# Band gap, density and lattice parameter a computed for crystals of space group Fd-3m

For 9 crystals of space group Fd-3m, the table gives the band gap, density and lattice parameter a as calculated in the unnamed code at the r2SCAN+D3(BJ)-ATM level.

\begin{tabular}{lrrr}
\hline
crystal & band gap (eV) & density (g/cm³) & a (Å) \\
\hline
Lu2Ti2O7 & 3.078 & 7.45 & 9.9792 \\
Sn2Bi2O7 & 3.147 & 8.55 & 10.6039 \\
TiO2 & 3.802 & 1.83 & 8.3371 \\
Sn2As2O7 & 2.687 & 6.21 & 10.2240 \\
Lu2Zr2O7 & 2.806 & 7.66 & 10.3760 \\
Ge3N4 & 2.709 & 6.60 & 8.1983 \\
Si3N4 & 4.058 & 4.06 & 7.7141 \\
Sn2Sb2O7 & 2.391 & 6.80 & 10.5003 \\
Lu2Hf2O7 & 3.160 & 9.83 & 10.3449 \\
\hline
\end{tabular}

The lattice parameter a ranges from 7.7141 Å for Si3N4 to 10.6039 Å for Sn2Bi2O7. The lattice parameter a and the density tend to rise together: a larger lattice parameter a usually comes with a higher density.

Sn2Sb2O7 and Lu2Hf2O7 go against this tendency. Sn2Sb2O7 has the larger lattice parameter a (10.5003 Å against 10.3449 Å), yet its density is lower: 6.80 g/cm³ against 9.83 g/cm³. Down the group, the lattice parameter a rises without a break: Sn2As2O7 10.2240 Å, Sn2Sb2O7 10.5003 Å, Sn2Bi2O7 10.6039 Å. For the 3 entries that contain tin, the mean lattice parameter a comes to 10.4427 Å. The other entries average 9.1583 Å.